This entry gives the calculated minimum direct gaps for 8 crystals that contain gallium, obtained with PBE0@PBE in GPAW 26.7.0. A separate method, PBE+D3(BJ), supplies the relaxed crystal structures used here. The formula gives the mean atomic mass directly. It is not an outcome of the calculations.

| crystal | structure | mean atomic mass (u) | minimum direct gap (eV) |
|---|---|---|---|
| GaIn3S4 | P3m1 | 68 | 2.289 |
| GaSe | P6_3mc | 74 | 2.152 |
| AlGaCl6 | C2 | 39 | 5.995 |
| GaB3P2N2 | Imm2 | 24 | 3.312 |
| GaInSe2 | P6_3mc | 86 | 1.765 |
| Al2GaBN4 | Cm | 24 | 4.986 |
| GaSe | P6_3/mmc | 74 | 2.314 |
| GaB3AsN3 | Pmm2 | 27 | 2.296 |

In most pairs of crystals, the one with the higher mean atomic mass has the smaller minimum direct gap. One exception involves AlGaCl6 and GaB3P2N2. The mean atomic mass of AlGaCl6 (39 u) exceeds that of GaB3P2N2 (24 u), while its minimum direct gap (5.995 eV) is larger than that of GaB3P2N2 (3.312 eV). Averaged over the 3 crystals that contain selenium, the minimum direct gap is 2.077 eV. The remaining crystals average 3.776 eV. The calculations leave open whether all of these crystals can be made, and some of them exist only on paper.